Calculations with GFN1-xTB, carried out in tblite, provided the transverse speed of sound, elastic constant C33 and mean nearest-neighbour distance of the 10 crystals of space group R3m given in the table.

```
crystal     transverse speed of sound (km/s)  C33 (GPa)  mean nearest-neighbour distance (Å)
B5P4N                                  6.614      435.5                               1.8592
TiSi4C5                                5.497      354.1                               1.9228
Al2Ga2BP5                              3.602      165.1                               2.2936
Si8GeSn                                3.537      152.5                               2.4293
Si3Ge5Sn2                              2.571      126.3                               2.4727
Ga5SbAs2P2                             2.399      118.1                               2.4754
Ga7SbAs5P                              2.330      111.2                               2.4937
In5AsP4                                2.177      105.5                               2.5858
AlIn2As2P5                             2.015       61.3                               2.3727
Si9GeSn6                               1.662      103.3                               2.4828
```

In general, a higher elastic constant C33 is accompanied by a higher transverse speed of sound. Counter to this tendency, the transverse speed of sound of Si9GeSn6 (1.662 km/s) is lower than that of AlIn2As2P5 (2.015 km/s), even though the elastic constant C33 of Si9GeSn6 is higher (103.3 GPa vs 61.3 GPa).